### Data set: Fermi velocity, net spin moment per atom and degree of spin polarisation near the Fermi level of crystals that contain titanium

The data set covers 8 crystals that contain titanium. Their Fermi velocity, net spin moment per atom and degree of spin polarisation near the Fermi level are computed values, from PBEsol calculations run in Quantum ESPRESSO. All structures were relaxed with PBE in an earlier step, and were not relaxed again for these calculations. The column giving mean atomic mass is obtained from each formula and is not an outcome of the calculations.

```
crystal            mean Fermi velocity (×10⁵ m/s)  net moment per atom (μB)  degree of spin polarisation (%)  mean atomic mass (u)
CsTiSeO (Pmm2)                              1.893                       0.2                            91.37                  68.9
TiCo2Pd (P4mm)                              2.135                       0.9                            25.29                  68.0
TiFe2Pd (P4mm)                              2.527                       1.1                            57.19                  66.5
TiCoCu2 (Pmmm)                              3.042                       0.1                            24.01                  58.5
RbTiSeO (Pmm2)                              1.812                       0.2                            98.05                  57.1
TiAlCoNi (P4mm)                             2.553                       0.1                             0.76                  48.1
TiS (zinc blende)                           2.529                       0.3                            39.33                  40.0
TiCrCN (R3m)                                2.597                       0.5                            44.18                  31.5
```

The values of Fermi velocity span from 1.812 ×10⁵ m/s (RbTiSeO) up to 3.042 ×10⁵ m/s (TiCoCu2). On the whole, degree of spin polarisation near the Fermi level and Fermi velocity move in opposite directions: where the degree of spin polarisation near the Fermi level is higher, the Fermi velocity tends to be lower. TiCrCN and TiCo2Pd go against this tendency. The degree of spin polarisation near the Fermi level of TiCrCN is higher (44.18 % compared with 25.29 %), but its Fermi velocity, at 2.597 ×10⁵ m/s, is higher than the 2.135 ×10⁵ m/s of TiCo2Pd.